# Computed values of effective electron mass and mean nearest-neighbour distance for crystals of space group P-3m1

The following table holds calculated effective electron mass and mean nearest-neighbour distance for 9 crystals of space group P-3m1. The calculations used LDA and were run in VASP 6.6.1.

```
crystal,electron mass (mₑ),mean nearest-neighbour distance (Å)
GaInSe2,0.1,2.5336
Sr2Bi2Se5,0.2,2.9574
Ba2Bi2Se5,0.2,3.0373
BaSr2Sn3O9,0.2,2.1801
Ga2InN3,0.2,2.1542
Sc2GaInO6,0.3,2.0437
Al2InN3,0.4,2.0979
ScGaCu2O4,0.5,1.8634
Na3Ta2SbO9,0.8,2.1144
```

No crystal here exceeds Ba2Bi2Se5 in mean nearest-neighbour distance, and none falls below ScGaCu2O4. As a tendency, the effective electron mass is smaller in those crystals whose mean nearest-neighbour distance is larger. Ba2Bi2Se5 and GaInSe2 go against this tendency: Ba2Bi2Se5 has the larger mean nearest-neighbour distance of the two (3.0373 Å against 2.5336 Å), yet its effective electron mass, 0.2 mₑ, is larger than that of GaInSe2, 0.1 mₑ. Ga2InN3 and Na3Ta2SbO9 have nearly the same mean nearest-neighbour distance, 2.1542 Å and 2.1144 Å, but clearly different effective electron mass: 0.2 mₑ against 0.8 mₑ.